Calculated distance to the site's neighbours and change in volume per atom of tellurium-doped crystals

The table lists the distance to the site's neighbours and change in volume per atom of 16 tellurium-doped crystals, calculated with PBEsol in the unnamed plane-wave code.

| crystal | crystal structure | defect | mean distance to neighbours (Å) | change in volume (%) |
|---|---|---|---|---|
| Ge | diamond | Te-doped, cell of 32 atoms | 2.75 | 3.05 |
| AlAs | wurtzite | Te-doped, cell of 48 atoms | 2.69 | 1.11 |
| Ag2HgSiSe2S2 | C2 | Te-doped, cell of 32 atoms | 2.52 | 1.03 |
| Al3Ga4Sb7 | Cm | Te-doped, cell of 42 atoms | 2.76 | 1.11 |
| Nb3AsP2 | C2 | Te-doped, cell of 36 atoms | 2.66 | 1.79 |
| In7As4P3 | R3 | Te-doped, cell of 28 atoms | 2.88 | 2.69 |
| Al2Ga4Sb5As | P3m1 | Te-doped, cell of 48 atoms | 2.75 | 0.73 |
| GaInSb2 | P1 | Te-doped, cell of 36 atoms | 2.84 | 0.90 |
| CdP2 | Pna2_1 | Te-doped, cell of 24 atoms | 2.59 | 3.21 |
| GaSb | zinc blende | Te-doped, cell of 32 atoms | 2.99 | 3.23 |
| Li3Bi | Fm-3m | Te-doped, cell of 32 atoms | 2.89 | 0.44 |
| KCdSb | P4/nmm | Te-doped, cell of 24 atoms | 3.08 | 1.76 |
| ZnAg2SnS4 | I-42m | Te-doped, cell of 32 atoms | 2.71 | 2.01 |
| GaCuSe2 | I-42d | Te-doped, cell of 40 atoms | 2.55 | 1.13 |
| AlN | zinc blende | Te-doped, cell of 54 atoms | 2.19 | 2.40 |
| FeP | Pnma | Te-doped, +4.5% biaxial strain in the (001) plane, cell of 32 atoms | 2.46 | 1.29 |

The largest change in volume per atom in the table belongs to Te-doped GaSb, 3.23 %, the smallest to Te-doped Li3Bi, 0.44 %. Here the distance to the site's neighbours says little about the change in volume per atom. Te-doped In7As4P3 and Te-doped Li3Bi have nearly the same distance to the site's neighbours, 2.88 Å and 2.89 Å, but clearly different changes in volume per atom, 2.69 % and 0.44 %.